The Poisson's ratio, minimum optical phonon frequency and mean nearest-neighbour distance of 10 crystals of space group Cm are listed below. They were computed with UPET, using PET-MAD-S 1.6+D3(BJ).

| crystal | Poisson's ratio | min. optical phonon at Γ (cm⁻¹) | mean nearest-neighbour distance (Å) |
|---|---|---|---|
| WMoTe2S2 | 0.20 | 88.5 | 2.5113 |
| AsP5 | 0.19 | 79.8 | 2.2420 |
| AlIn2As2P | 0.29 | 63.2 | 2.4521 |
| AlGa2In3Se3S3 | 0.26 | 54.8 | 2.4795 |
| GeSn2Se4S2 | 0.29 | 51.0 | 2.5704 |
| BiSbSe3 | 0.26 | 43.6 | 2.8382 |
| Ga2In4Se5S | 0.26 | 42.7 | 2.5147 |
| AlGa2Tl3Se3S3 | 0.26 | 38.4 | 2.5077 |
| Mg5PbSe3S3 | 0.39 | 32.4 | 2.4941 |
| BiSb3Te3S3 | 0.32 | 22.3 | 2.6603 |

As a tendency, the Poisson's ratio is lower in crystals whose minimum optical phonon frequency is higher. This does not hold for every pair. AlIn2As2P and BiSbSe3 go against this tendency. The minimum optical phonon frequency of AlIn2As2P is higher, 63.2 cm⁻¹ against 43.6 cm⁻¹. Yet its Poisson's ratio is higher, 0.29 against 0.26. The minimum optical phonon frequency of WMoTe2S2 is 88.5 cm⁻¹, the highest in the table. The minimum optical phonon frequency of BiSb3Te3S3 is 22.3 cm⁻¹, the lowest. Among the crystals, 6 contain selenium. Their mean minimum optical phonon frequency is 43.8 cm⁻¹, against 63.5 cm⁻¹ for the rest.